Data set of oxygen vacancies: maximum gap near the Fermi level and maximum shift of a host atom

The maximum gap near the Fermi level and maximum shift of a host atom listed here for 11 oxygen vacancies are calculated values. We obtained them with r2SCAN+rVV10 in the unnamed code.

```
crystal    crystal structure                                               defect  max. gap near the Fermi level (eV)  max. shift of a host atom (Å)
Ge2SnO6                   C2            O vacancy (site 3 of 3), cell of 35 atoms                                 3.1                            0.3
SrTiO3      cubic perovskite                          O vacancy, cell of 39 atoms                                 2.4                            0.1
Sr2GaSbO6               I4/m            O vacancy (4-fold site), cell of 39 atoms                                 2.0                            0.2
LiGaMo2O8                P-1            O vacancy (site 6 of 8), cell of 23 atoms                                 1.8                            0.2
HgO                     Pnma                          O vacancy, cell of 31 atoms                                 1.7                            0.4
ZrTiPb2O6               P4mm           O vacancy (next to 1 Ti), cell of 29 atoms                                 1.5                            0.7
Al2CuAuO4              P-6m2  O vacancy (next to 3 Al and 1 Cu), cell of 31 atoms                                 1.4                            0.3
ScZn3AlO6                R3m            O vacancy (site 6 of 6), cell of 32 atoms                                 1.4                            0.4
ScZn3GaO6                R3m            O vacancy (site 3 of 6), cell of 32 atoms                                 1.2                            0.3
CoAgO2              P6_3/mmc                          O vacancy, cell of 31 atoms                                 1.1                            0.6
CrO3                    Ama2            O vacancy (site 3 of 3), cell of 31 atoms                                 0.9                            1.9
```

Across the table, a larger maximum shift of a host atom tends to go with a smaller maximum gap near the Fermi level. The O vacancy in ZrTiPb2O6 and the O vacancy in ScZn3GaO6 are an example where the tendency fails: the maximum shift of a host atom of the O vacancy in ZrTiPb2O6 is larger (0.7 Å against 0.3 Å), and still its maximum gap near the Fermi level, 1.5 eV, is larger than the 1.2 eV found for the O vacancy in ScZn3GaO6. The maximum shift of a host atom ranges from 0.1 Å for the O vacancy in SrTiO3 to 1.9 Å for the O vacancy in CrO3.